## The lattice thermal conductivity at 300 K and effective hole mass of crystals that contain oxygen

In the following table I have gathered the lattice thermal conductivity at 300 K and effective hole mass of 13 crystals that contain oxygen, which were obtained from r2SCAN calculations carried out in the unnamed code.

\begin{tabular}{lrrr}
\hline
crystal & structure & lattice thermal conductivity at 300 K (W/(m K)) & hole mass (mₑ) \\
\hline
HfSiSn2O8 & Cmmm & 13.63 & 1.84 \\
LaLuO3 & P-6m2 & 11.73 & 1.81 \\
Ta2O5 & Pmmn & 12.66 & 2.19 \\
MgCdO2 & I-42d & 13.01 & 1.02 \\
LaTaO4 & P2/c & 6.11 & 1.88 \\
Lu2Si2O7 & C2/m & 9.97 & 2.74 \\
Ba2Nb2O7 & C2/m & 1.89 & 2.76 \\
Nb2O5 & Pmmn & 9.73 & 2.14 \\
MgGaInO4 & Imma & 15.84 & 1.38 \\
YTaO4 & P2/c & 6.67 & 1.89 \\
Mg2GaIn3O8 & R-3m & 16.95 & 1.37 \\
ScInO3 & R32 & 10.59 & 1.41 \\
SiGeSn2O8 & Cmmm & 27.73 & 1.40 \\
\hline
\end{tabular}

Of all the crystals in the table, SiGeSn2O8 has the highest lattice thermal conductivity at 300 K at 27.73 W/(m K), while Ba2Nb2O7 has the lowest lattice thermal conductivity at 300 K at 1.89 W/(m K). The effective hole mass and the lattice thermal conductivity at 300 K appear to be inversely linked, since a larger effective hole mass generally comes with a lower lattice thermal conductivity at 300 K in this set. One exception can be seen when comparing Ta2O5 with LaTaO4. Although Ta2O5 has the larger effective hole mass (2.19 mₑ against 1.88 mₑ), its lattice thermal conductivity at 300 K of 12.66 W/(m K) is higher than that of LaTaO4, which is 6.11 W/(m K). In terms of effective hole mass, ScInO3 and SiGeSn2O8 are almost the same (1.41 mₑ against 1.40 mₑ), whereas their lattice thermal conductivity at 300 K is clearly different (10.59 W/(m K) against 27.73 W/(m K)).